Minimum direct gaps for a set of crystals of space group P4mm

Here are calculated values for 12 crystals of space group P4mm, covering minimum direct gaps, obtained with PBEsol using SIESTA. The geometries used here come from an earlier relaxation with r2SCAN. Unlike the other columns, the mean atomic mass is simply worked out from the formula.

```json
[
  {"crystal": "BaCd2AsP", "minimum direct gap (eV)": 0.52, "mean atomic mass (u)": 93.6},
  {"crystal": "BaMg2AsP", "minimum direct gap (eV)": 1.28, "mean atomic mass (u)": 58.4},
  {"crystal": "SrCaHf2O6", "minimum direct gap (eV)": 3.88, "mean atomic mass (u)": 58.1},
  {"crystal": "Ti2SnPbO6", "minimum direct gap (eV)": 2.09, "mean atomic mass (u)": 51.8},
  {"crystal": "Y2ScInN4", "minimum direct gap (eV)": 0.34, "mean atomic mass (u)": 49.2},
  {"crystal": "BaZrTiSnO6", "minimum direct gap (eV)": 1.99, "mean atomic mass (u)": 49.1},
  {"crystal": "ScGa2InN4", "minimum direct gap (eV)": 0.94, "mean atomic mass (u)": 44.4},
  {"crystal": "YSc2InN4", "minimum direct gap (eV)": 0.31, "mean atomic mass (u)": 43.7},
  {"crystal": "Sc2GaInN4", "minimum direct gap (eV)": 0.45, "mean atomic mass (u)": 41.3},
  {"crystal": "Sc2AlInN4", "minimum direct gap (eV)": 0.34, "mean atomic mass (u)": 36.0},
  {"crystal": "ScAl2InN4", "minimum direct gap (eV)": 0.69, "mean atomic mass (u)": 33.7},
  {"crystal": "SrCaTi2O6", "minimum direct gap (eV)": 2.23, "mean atomic mass (u)": 31.9}
]
```

Of all the entries, SrCaHf2O6 shows the largest minimum direct gap (3.88 eV) and YSc2InN4 the smallest (0.31 eV). The mean atomic mass does not follow the minimum direct gap in any clear way in this set. The mean minimum direct gap is 2.55 eV over the 4 crystals that contain oxygen and 0.61 eV over the others.